Using MACE with MACE-MPA-0, I obtained transverse speed of sound and shear modulus for 12 crystals of space group Cm. These are listed in the table. The mean atomic mass is given by the formula and was not part of the calculations.

```
crystal      transverse speed of sound (km/s)  shear modulus (GPa)  mean atomic mass (u)
FeCoNi2B4                                4.06                  119                    34
AlGaPN                                   3.50                   47                    35
MgGeO3                                   3.47                   52                    29
Al5As4P                                  3.29                   37                    47
Na4SiGeO6                                3.27                   31                    24
TaNb3N4O4                                3.16                   57                    48
AlGa3P2N2                                3.09                   41                    41
Al4CoNi3Si4                              2.98                   40                    38
Zn4B3SbO10                               2.48                   27                    32
Al2CoPd6                                 2.19                   46                    83
MgCd2CoO4                                2.10                   23                    47
Ba3SrI4O2                                1.35                    9                   104
```

The shear modulus and the transverse speed of sound tend to rise together: a higher shear modulus usually comes with a higher transverse speed of sound. This does not hold for Al2CoPd6 and Na4SiGeO6. Although Al2CoPd6 has the higher shear modulus (46 GPa against 31 GPa), its transverse speed of sound of 2.19 km/s is lower than that of Na4SiGeO6, 3.27 km/s. Comparing TaNb3N4O4 with AlGaPN gives another exception. TaNb3N4O4 has the higher shear modulus, 57 GPa compared with 47 GPa. Its transverse speed of sound, however, is lower, with 3.16 km/s for TaNb3N4O4 and 3.50 km/s for AlGaPN. I find the highest shear modulus for FeCoNi2B4 (119 GPa) and the lowest for Ba3SrI4O2 (9 GPa).